Calculated lattice parameter a and band gap for crystals of space group P4_2/mnm that contain oxygen

The lattice parameter a and band gap given here for 15 crystals of space group P4_2/mnm that contain oxygen were obtained by calculation, using PBE as implemented in GPAW.

| crystal | a (Å) | band gap (eV) |
|---|---|---|
| MgO | 5.567 | 3.391 |
| Ta2FeO6 | 4.833 | 0.173 |
| NbO2 | 4.950 | 0.000 |
| MgTa2O6 | 4.777 | 2.858 |
| CdO | 6.207 | 0.000 |
| CrO2 | 4.451 | 0.000 |
| Ni2TeO6 | 4.512 | 0.000 |
| VO2 | 4.601 | 0.000 |
| WO2 | 4.994 | 0.000 |
| MoO2 | 4.666 | 0.000 |
| Al2TeO6 | 4.508 | 1.982 |
| ZnO | 5.612 | 0.749 |
| HfO2 | 4.885 | 3.917 |
| SiO2 | 4.249 | 4.867 |
| SeO2 | 4.806 | 0.000 |

Knowing the lattice parameter a of a crystal in this set does not tell you much about its band gap.